**Table of crystals that contain oxygen with their band gap and effective electron mass**

The following table collects calculated band gap and effective electron mass for 12 crystals that contain oxygen. We obtain them with LDA in SIESTA. A relaxation with PBEsol precedes these calculations and supplies the structures. The calculations do not produce the mean atomic mass. It follows from the formula.

```
crystal                 band gap (eV)  mean atomic mass (u)  electron mass (mₑ)
Sc3InO6 (R3)                     3.89                    35                0.60
Mg2CdO3 (P-3m1)                  2.02                    35                0.27
YNbO4 (P2/c)                     3.34                    41                1.76
Mg2ZrHfO6 (P4/mmm)               0.71                    41                0.24
MgZn2CdO4 (P3m1)                 0.44                    41                0.16
ScTaGe2O6 (Pmm2)                 2.51                    47                0.55
GaIn3Cu4O8 (P2/m)                0.42                    50                0.44
Zr2HfO6 (P-3m1)                  3.31                    51                0.81
HfSn2O6 (P-3m1)                  1.40                    57                0.26
BaSr2Sn4PbO12 (P4/mmm)           0.83                    59                0.18
Rb3KTa4O12 (Cm)                  3.47                    61                2.83
TaPb2AsO6 (Amm2)                 0.76                    77                0.42
```

Of all entries, Sc3InO6 has the largest band gap, at 3.89 eV, and GaIn3Cu4O8 the smallest band gap, at 0.42 eV. Crystals with a larger effective electron mass mostly have a larger band gap as well. GaIn3Cu4O8 runs against this tendency: its effective electron mass is larger than that of BaSr2Sn4PbO12 (0.44 mₑ against 0.18 mₑ), yet its band gap is smaller (0.42 eV against 0.83 eV). Crystals that contain magnesium, 3 in this table, reach a mean band gap of 1.06 eV, while the others average 2.21 eV. Some of these crystals exist only on paper, and calculations like these cannot show whether all of them can be made.